**Computed band gaps for crystals of space group P4/mmm that contain oxygen**

I calculated the band gaps of 11 crystals of space group P4/mmm that contain oxygen with MS2 in GPAW 26.7.0, and the table below lists the results. I used structures relaxed beforehand with PBE. Mean atomic masses follow from the formulas alone. These calculations don't tell me whether all of these crystals can actually be made. Some exist only on paper.

```
crystal      mean atomic mass (u)  band gap (eV)
CaCuO2                       33.9          0.000
Ba2CaPbO                    107.6          0.000
NaLaRu2O6                    46.0          0.000
KLaRu2O6                     47.6          0.000
CaTiTeO2                     49.5          0.994
CaTiSeO2                     39.8          1.139
CaTiSO2                      30.4          1.213
SrLi2TaNbO7                  40.6          1.879
BaSrSO                       68.3          2.075
Ba2ZrSnO6                    58.1          2.318
Ba2HfTiO6                    59.7          2.594
```

Sorting by the mean atomic mass does not bring the band gap into any recognisable order. Replacing one element by the next in its group, CaTiSO2 1.213 eV, CaTiSeO2 1.139 eV, CaTiTeO2 0.994 eV, lowers the band gap each time. Mean band gap: 1.747 eV over the 4 crystals that contain barium, 0.746 eV over all others.